Computed maximum atomic spin moment and gap between filled and empty levels of arsenic-doped crystals

The table below gives the maximum atomic spin moment and gap between filled and empty levels of 8 arsenic-doped crystals, all calculated with r2SCAN in VASP.

```
crystal	crystal structure	defect	max. spin moment of an atom (μB)	gap between filled and empty levels (eV)
CN	Pnnm	As-doped, cell of 32 atoms	0.202	0.99
TiSiC2	Cm	As-doped, cell of 40 atoms	0.161	0.26
ZnCu2SiS4	Pmn2_1	As-doped, cell of 32 atoms	0.182	0.04
SrTiO3	I4/mcm	As-doped, cell of 40 atoms	0.367	0.00
ZnS	P6_3mc	As-doped, cell of 32 atoms	0.343	0.00
CaO	rock salt	As-doped, cell of 32 atoms	0.338	0.00
NaBiS2	R-3m	As-doped, cell of 28 atoms	0.188	0.00
MgCdS2	P3m1	As-doped, cell of 36 atoms	0.271	0.00
```

Crystals with a larger gap between filled and empty levels mostly have a smaller maximum atomic spin moment, though not without exceptions. As-doped CN and As-doped ZnCu2SiS4 go against this. The gap between filled and empty levels of As-doped CN is larger (0.99 eV against 0.04 eV), but its maximum atomic spin moment is larger (0.202 μB against 0.182 μB).